**A table of calculated gap between filled and empty levels and outward shift of the neighbours for point defects in crystals that contain nitrogen**

For 8 point defects in crystals that contain nitrogen, the gap between filled and empty levels and outward shift of the neighbours were computed at the r2SCAN level with the unnamed code. The values are given in the table.

| crystal | crystal structure | defect | gap between filled and empty levels (eV) | mean outward shift of neighbours (Å) |
|---|---|---|---|---|
| Al3InN4 | P3m1 | N vacancy (site 3 of 4), cell of 31 atoms | 0.00 | 0.00 |
| Sc5InN6 | P2/m | N vacancy (site 3 of 4), cell of 23 atoms | 0.00 | 0.07 |
| Ge2SnN4 | P2_1/m | Sn vacancy, cell of 27 atoms | 0.51 | 0.02 |
| YScInN3 | I4mm | N vacancy (next to 1 In, 4 Sc and 1 Y), cell of 29 atoms | 0.00 | 0.06 |
| GaAlN2 | Cm | Ga-on-Al antisite (site 2 of 3), cell of 36 atoms | 3.40 | 0.05 |
| YSc2In2N5 | C2/m | Sc-on-In antisite, cell of 30 atoms | 1.74 | −0.05 |
| BN | wurtzite | B vacancy, cell of 47 atoms | 1.06 | 0.14 |
| AlIn7N8 | Cm | N vacancy (site 1 of 6), cell of 31 atoms | 0.00 | 0.02 |

The 5 crystals that contain indium had a mean gap between filled and empty levels of 0.35 eV, compared with 1.66 eV for the others. The values gave no indication of a clear link between the gap between filled and empty levels and the outward shift of the neighbours.